Computed formation energy, volume per atom and net spin moment per atom across crystals of three elements

The following table gathers 9 crystals of three elements, together with their formation energy, volume per atom and net spin moment per atom as calculated at the PBE level in VASP. The mean atomic mass in the table is not a result of the calculations, since it follows directly from the chemical formula.

```json
[
  {"crystal": "Mg10Ni3Rh (P6_3/mmc)", "formation energy (eV/atom)": -0.168, "volume per atom (Å³)": 18.0, "net moment per atom (μB)": 0.00, "mean atomic mass (u)": 37.29},
  {"crystal": "V2Mn3Ga6 (Pmmn)", "formation energy (eV/atom)": -0.080, "volume per atom (Å³)": 14.7, "net moment per atom (μB)": 0.63, "mean atomic mass (u)": 62.28},
  {"crystal": "Zn10Fe2Co (Fmm2)", "formation energy (eV/atom)": -0.033, "volume per atom (Å³)": 14.0, "net moment per atom (μB)": 0.44, "mean atomic mass (u)": 63.42},
  {"crystal": "Zr2TiZn (R-3m)", "formation energy (eV/atom)": -0.030, "volume per atom (Å³)": 19.5, "net moment per atom (μB)": 0.00, "mean atomic mass (u)": 73.92},
  {"crystal": "V6GaSn4 (R-3m)", "formation energy (eV/atom)": 0.085, "volume per atom (Å³)": 17.9, "net moment per atom (μB)": 0.00, "mean atomic mass (u)": 77.29},
  {"crystal": "Y2Cr12Sb7 (P3)", "formation energy (eV/atom)": 0.077, "volume per atom (Å³)": 19.1, "net moment per atom (μB)": 0.02, "mean atomic mass (u)": 78.77},
  {"crystal": "HfAlCo (Amm2)", "formation energy (eV/atom)": -0.490, "volume per atom (Å³)": 15.2, "net moment per atom (μB)": 0.00, "mean atomic mass (u)": 88.14},
  {"crystal": "Ta4Fe3Ni9 (P-6m2)", "formation energy (eV/atom)": -0.270, "volume per atom (Å³)": 12.3, "net moment per atom (μB)": 0.09, "mean atomic mass (u)": 88.72},
  {"crystal": "Ba3Cr8Bi4 (P6_3mc)", "formation energy (eV/atom)": 0.138, "volume per atom (Å³)": 24.7, "net moment per atom (μB)": 0.60, "mean atomic mass (u)": 110.93}
]
```

As a rule, though not without exceptions, the crystals whose volume per atom is larger are also those whose formation energy is higher. You can see an exception in Mg10Ni3Rh and Zn10Fe2Co: Mg10Ni3Rh has the larger volume per atom of the two, 18.0 Å³ compared with 14.0 Å³, and still its formation energy (-0.168 eV/atom) is lower than that of Zn10Fe2Co (-0.033 eV/atom). You will find one more exception when you look at Zr2TiZn and V6GaSn4: the volume per atom of Zr2TiZn is larger, 19.5 Å³ against 17.9 Å³, while its formation energy is still lower, -0.030 eV/atom compared with 0.085 eV/atom.